Here are 9 point defects in crystals that contain iridium with their distance to the site's neighbours, change in volume per atom and density of states near the Fermi level. The values come from PBEsol calculations run in VASP 6.6.1.

```
crystal     crystal structure                      defect  mean distance to neighbours (Å)  change in volume (%)  DOS within 0.4 eV of the Fermi level (states/eV per atom)
Hf2Ir                  I4/mcm                      25% Ag                            2.819                  0.05                                                      1.117
Zr2Ir                  I4/mcm  Cu-doped, cell of 24 atoms                            2.774                 −1.18                                                      1.157
IrMo3                   Pm-3n                      25% Pt                            2.773                  0.24                                                      1.063
Ti3Ir                   Pm-3n  Co-doped, cell of 32 atoms                            2.736                 −0.71                                                      1.288
Al3Ir              Cu3Au type  Ni-doped, cell of 32 atoms                            2.703                 −0.39                                                      0.296
VIr                    P4/mmm  Pt-doped, cell of 32 atoms                            2.693                  0.14                                                      1.038
Al4CoCu2Ir               P4mm                      25% Ge                            2.672                  3.01                                                      0.411
AgIrSi2                Pmn2_1                      25% Co                            2.602                 −2.28                                                      0.371
BaIr2P2                I4/mmm                      25% As                            2.496                  2.02                                                      0.437
```

The distance to the site's neighbours runs from 2.496 Å for BaIr2P2 with 25% As up to 2.819 Å for Hf2Ir with 25% Ag. As a rule, though with exceptions, the distance to the site's neighbours is larger where the density of states near the Fermi level is higher. This does not hold for BaIr2P2 with 25% As and Ni-doped Al3Ir, though: the density of states near the Fermi level of BaIr2P2 with 25% As is higher (0.437 states/eV per atom compared with 0.296 states/eV per atom), yet its distance to the site's neighbours is smaller than that of Ni-doped Al3Ir (2.496 Å compared with 2.703 Å).